Volume per atom and band gap of crystals that contain scandium

For 7 crystals that contain scandium we calculated volume per atom and band gap with r2SCAN, using VASP, and collected the results in the table.

```
crystal            volume per atom (Å³)  band gap (eV)
ScMn2AlC (P4/mmm)                  15.0            0.0
ScIn3N4 (Pc)                       15.3            1.2
ScTa2InO8 (Cm)                     12.8            3.5
Li2Sc2Sn (P4/mbm)                  20.2            0.0
Th3ScAs4 (Pm-3m)                   26.1            0.0
ScInN2 (Pmc2_1)                    15.0            2.1
LaSc3 (Fm-3m)                      27.7            0.0
```

The band gap and the volume per atom tend to move in opposite directions: a larger band gap usually comes with a smaller volume per atom. An exception appears with ScIn3N4 (band gap 1.2 eV, volume per atom 15.3 Å³) and ScMn2AlC (band gap 0.0 eV, volume per atom 15.0 Å³): the crystal with the larger band gap, ScIn3N4, has the larger volume per atom. For the volume per atom, the two ends of the table are ScTa2InO8 at 12.8 Å³ and LaSc3 at 27.7 Å³. For the 3 crystals that contain indium, the mean volume per atom is 14.4 Å³. For all other crystals it is 22.2 Å³.